Calculated band gap and volume per atom of crystals that contain chlorine

The table lists the band gap and volume per atom of 11 crystals that contain chlorine, calculated with PBEsol in VASP. The mean atomic mass in the table is not a result of the calculations but follows directly from the chemical formula.

```
crystal     structure  band gap (eV)  mean atomic mass (u)  volume per atom (Å³)
BiClO          P4/nmm            2.6                    87                 18.48
NaCl3           Pm-3n            0.0                    32                 19.70
AgCl        rock salt            0.7                    72                 20.18
Cu2GeCl4       I4/mmm            0.0                    49                 21.59
HCl            I4/mmm            2.9                    18                 21.67
NiCl3        P6_3/mcm            0.0                    41                 22.05
NaCl              R3m            4.8                    29                 22.31
KCl         CsCl type            5.0                    37                 26.22
NaCl         P6_3/mmc            4.7                    29                 26.85
RbCl             Immm            4.9                    60                 35.09
KCl       zinc blende            4.8                    37                 42.21
```

Among these crystals, the volume per atom is largest for KCl (zinc blende) and smallest for BiClO, at 42.21 Å³ and 18.48 Å³ respectively. There is a tendency for a larger volume per atom to go with a larger band gap. One counterexample is Cu2GeCl4, whose volume per atom of 21.59 Å³ is larger than that of BiClO (18.48 Å³), although its band gap, 0.0 eV, is smaller than the 2.6 eV of BiClO.